### Calculated mean nearest-neighbour distance and maximum zone-centre phonon frequency without LO shift of crystals of space group I-42m

We calculated the mean nearest-neighbour distance and maximum zone-centre phonon frequency without LO shift of 10 crystals of space group I-42m with MACE-MPA-0. The calculations were run in MACE. The results are in the table.

| crystal | mean nearest-neighbour distance (Å) | max. phonon at Γ, no LO shift (cm⁻¹) |
|---|---|---|
| Ca2GaAgTe4 | 2.82 | 179.5 |
| Ca2AlAgTe4 | 2.80 | 259.6 |
| ZnAu2SnS4 | 2.43 | 278.7 |
| GaAg2BiS4 | 2.43 | 293.3 |
| GaTlCu2S4 | 2.36 | 297.4 |
| TiMnCu2S4 | 2.32 | 371.2 |
| AlGaAg2S4 | 2.37 | 409.3 |
| KScZr2O6 | 2.19 | 758.8 |
| SrCaTi2O6 | 2.09 | 800.7 |
| CrBi2O6 | 1.98 | 885.6 |

The mean nearest-neighbour distance is largest for Ca2GaAgTe4, at 2.82 Å. It is smallest for CrBi2O6, at 1.98 Å. There is a trend in the table. Crystals with a higher maximum zone-centre phonon frequency without LO shift tend to have a smaller mean nearest-neighbour distance. AlGaAg2S4 and GaTlCu2S4 go against this trend. The maximum zone-centre phonon frequency without LO shift of AlGaAg2S4 is higher (409.3 cm⁻¹ against 297.4 cm⁻¹). But its mean nearest-neighbour distance is larger (2.37 Å against 2.36 Å).